In this exercise we look at 10 crystals that contain antimony. Their mean nearest-neighbour distance, effective electron mass and formation energy were calculated with PBE, using Quantum ESPRESSO, and are listed in the table.

```
crystal                mean nearest-neighbour distance (Å)  electron mass (mₑ)  formation energy (eV/atom)
Al2GaSbN2 (P2_1)                                      2.07               0.277                      -0.455
Zn3Sb2O8 (C2/c)                                       1.91               0.299                      -1.220
Na2SbH2Cl (Pm)                                        2.25               0.189                      -0.523
SiSb2O5 (Cmc2_1)                                      1.84               0.405                      -1.787
KNaSb2O6 (R3)                                         2.12               0.423                      -1.559
LiSbO3 (R-3)                                          2.02               0.437                      -1.620
Al3SbAsP (P3m1)                                       2.47               0.150                      -0.373
ZrCoSb (half-Heusler)                                 2.64               1.746                      -0.737
GaAlSb2 (Pmn2_1)                                      2.69               0.031                      -0.166
Ag3SbSe3 (R3c)                                        2.57               0.412                      -0.133
```

In most cases, a crystal with a larger mean nearest-neighbour distance also has a higher formation energy. Against this tendency, ZrCoSb has a larger mean nearest-neighbour distance than Al2GaSbN2 (2.64 Å against 2.07 Å) and still a lower formation energy (-0.737 eV/atom against -0.455 eV/atom). Looking at the mean nearest-neighbour distance column, the largest value belongs to GaAlSb2 (2.69 Å) and the smallest to SiSb2O5 (1.84 Å).